I calculated the band gaps of 7 crystals of space group P-4m2 that contain germanium with LDA, using SIESTA, and collected the results in the table below. The structures used here had already been relaxed with PBEsol. The column with the mean atomic mass comes from the formulas, not from the calculations.

```
crystal     mean atomic mass (u)  band gap (eV)
Hf2Ni2GeSn                110.95          0.518
SiGe3                      61.49          0.448
Hf3GeO8                    61.34          1.058
Hf2SiGeO8                  48.81          2.567
ZrGeO4                     37.98          0.898
SiGe3O8                    31.16          3.249
Si3GeO8                    23.74          4.922
```

As a rule, the band gap is smaller where the mean atomic mass is higher, though not in every case. Compare Hf2Ni2GeSn with SiGe3. With 110.95 u against 61.49 u, Hf2Ni2GeSn has a higher mean atomic mass, yet its band gap of 0.518 eV is larger than the 0.448 eV of SiGe3. In this table Si3GeO8 reaches the largest band gap, 4.922 eV, while SiGe3 has the smallest band gap, 0.448 eV.